**Calculated Grüneisen parameter, shear modulus and transverse speed of sound of crystals of three elements**

Each row is one of 10 crystals of three elements. The columns give the Grüneisen parameter, shear modulus and transverse speed of sound. These were calculated in VASP with PBEsol.

| crystal | Grüneisen parameter at 300 K | shear modulus (GPa) | transverse speed of sound (km/s) |
|---|---|---|---|
| Ga3InP4 (P-4m2) | 0.692 | 46.20 | 3.257 |
| ZnHg3Se4 (P-43m) | 0.490 | 16.69 | 1.492 |
| RbTcO4 (I4_1/a) | 1.519 | 9.47 | 1.599 |
| Nb6SnSb (Pm-3) | 1.736 | 68.31 | 2.728 |
| Al4PN3 (P-43m) | 0.848 | 81.89 | 5.245 |
| Cd3TeSe2 (P-3m1) | 2.502 | 27.03 | 1.954 |
| Ga3SbP2 (I-4m2) | 0.741 | 42.60 | 2.981 |
| Cd3HgS4 (Cm) | 0.321 | 16.74 | 1.740 |
| InAlN2 (R3m) | 0.822 | 74.77 | 3.698 |
| MgPb2Se3 (P-3m1) | 1.949 | 28.75 | 1.989 |

No clear tendency connects the shear modulus with the Grüneisen parameter in these crystals. Split the table into the 3 crystals that contain selenium and the rest. The mean Grüneisen parameter is 1.647 for the first group and 0.954 for the second. The Grüneisen parameter is largest for Cd3TeSe2 (2.502) and smallest for Cd3HgS4 (0.321).